The table lists 16 crystals of space group Cm with their formation energy, density and mean nearest-neighbour distance. We calculate all values with PBE+D3(BJ) in VASP.

| crystal | formation energy (eV/atom) | density (g/cm³) | mean nearest-neighbour distance (Å) |
|---|---|---|---|
| TaWSe4 | −0.6717 | 9.25 | 2.55 |
| Ta2PdSe4S2 | −0.7670 | 7.67 | 2.47 |
| Bi3SbTe5Se | −0.2220 | 7.56 | 3.00 |
| In4Bi2Te8Se | −0.2506 | 7.10 | 2.92 |
| Bi2Sb2TeSe2S3 | −0.3037 | 6.60 | 2.66 |
| BiSb2AsTe4S2 | −0.1552 | 6.37 | 2.74 |
| In6Te5S | −0.3051 | 6.35 | 2.80 |
| NbWS4 | −1.0555 | 6.31 | 2.42 |
| Bi2Sb2P3I3 | 0.0404 | 6.20 | 2.71 |
| NbMoO4 | −2.0827 | 5.91 | 2.04 |
| ZrHfTeS3 | −1.4547 | 5.70 | 2.59 |
| In3Sb3Te2SeS6 | −0.3993 | 5.44 | 2.69 |
| In4As3P | −0.1733 | 5.34 | 2.60 |
| Nb2PdS3O3 | −1.3910 | 5.12 | 2.16 |
| Sn4Se3S5 | −0.4583 | 5.10 | 2.62 |
| Al4Te2SeS | −0.5060 | 3.69 | 2.46 |

The formation energy and the mean nearest-neighbour distance tend to rise together. A higher formation energy usually goes with a larger mean nearest-neighbour distance. An exception is In4As3P against In6Te5S. Its formation energy is higher (−0.1733 eV/atom against −0.3051 eV/atom), yet its mean nearest-neighbour distance is smaller (2.60 Å against 2.80 Å). We see the same break with Bi2Sb2P3I3 and Bi3SbTe5Se. For Bi2Sb2P3I3, the formation energy is 0.0404 eV/atom and the mean nearest-neighbour distance is 2.71 Å. For Bi3SbTe5Se, the formation energy is −0.2220 eV/atom and the mean nearest-neighbour distance is 3.00 Å. So Bi2Sb2P3I3 has the higher formation energy, yet its mean nearest-neighbour distance is smaller. The mean nearest-neighbour distance ranges from 2.04 Å for NbMoO4 to 3.00 Å for Bi3SbTe5Se.